### Table of net spin moment per atom, density of states near the Fermi level and degree of spin polarisation near the Fermi level for crystals that contain palladium

Calculations with PBEsol in GPAW 26.7.0 supplied the net spin moment per atom, density of states near the Fermi level and degree of spin polarisation near the Fermi level of the 11 crystals that contain palladium shown in the table. All structures had been relaxed with PBE prior to the calculations reported here. Mean atomic masses in the table follow from the formulas and are not outputs of the calculations.

```json
[
  {"crystal": "Fe2PdPt", "structure": "P4/mmm", "net moment per atom (μB)": 1.65, "mean atomic mass (u)": 103, "DOS within 0.2 eV of the Fermi level (states/eV per atom)": 0.7, "degree of spin polarisation (%)": 50.9},
  {"crystal": "MnCo2Pd", "structure": "P4mm", "net moment per atom (μB)": 1.72, "mean atomic mass (u)": 70, "DOS within 0.2 eV of the Fermi level (states/eV per atom)": 1.3, "degree of spin polarisation (%)": 27.2},
  {"crystal": "NiPd", "structure": "NiAs type", "net moment per atom (μB)": 0.52, "mean atomic mass (u)": 83, "DOS within 0.2 eV of the Fermi level (states/eV per atom)": 1.8, "degree of spin polarisation (%)": 78.3},
  {"crystal": "MnCoCu3Pd3", "structure": "P-4m2", "net moment per atom (μB)": 0.83, "mean atomic mass (u)": 78, "DOS within 0.2 eV of the Fermi level (states/eV per atom)": 1.1, "degree of spin polarisation (%)": 72.8},
  {"crystal": "MnFePd2", "structure": "P4/mmm", "net moment per atom (μB)": 1.89, "mean atomic mass (u)": 81, "DOS within 0.2 eV of the Fermi level (states/eV per atom)": 1.1, "degree of spin polarisation (%)": 66.2},
  {"crystal": "MnFe4Ni3Pd2", "structure": "P4mm", "net moment per atom (μB)": 1.74, "mean atomic mass (u)": 67, "DOS within 0.2 eV of the Fermi level (states/eV per atom)": 0.8, "degree of spin polarisation (%)": 51.2},
  {"crystal": "FePd", "structure": "NiAs type", "net moment per atom (μB)": 1.62, "mean atomic mass (u)": 81, "DOS within 0.2 eV of the Fermi level (states/eV per atom)": 0.8, "degree of spin polarisation (%)": 64.8},
  {"crystal": "Mn5Pd3Pt2", "structure": "P2/m", "net moment per atom (μB)": 2.21, "mean atomic mass (u)": 98, "DOS within 0.2 eV of the Fermi level (states/eV per atom)": 0.4, "degree of spin polarisation (%)": 35.2},
  {"crystal": "Co5Pd", "structure": "P-6m2", "net moment per atom (μB)": 1.44, "mean atomic mass (u)": 67, "DOS within 0.2 eV of the Fermi level (states/eV per atom)": 0.9, "degree of spin polarisation (%)": 64.2},
  {"crystal": "Fe3Pd3Pt2", "structure": "P-4m2", "net moment per atom (μB)": 1.34, "mean atomic mass (u)": 110, "DOS within 0.2 eV of the Fermi level (states/eV per atom)": 0.9, "degree of spin polarisation (%)": 57.5},
  {"crystal": "Fe2Co2NiPd3", "structure": "P2/m", "net moment per atom (μB)": 1.42, "mean atomic mass (u)": 76, "DOS within 0.2 eV of the Fermi level (states/eV per atom)": 0.9, "degree of spin polarisation (%)": 68.9}
]
```

The net spin moment per atom ranges from 0.52 μB for NiPd to 2.21 μB for Mn5Pd3Pt2. In most pairs of crystals, the one whose degree of spin polarisation near the Fermi level is higher has the smaller net spin moment per atom. MnFePd2 has a higher degree of spin polarisation near the Fermi level than Fe2PdPt (66.2 % against 50.9 %), yet its net spin moment per atom is larger, at 1.89 μB against 1.65 μB.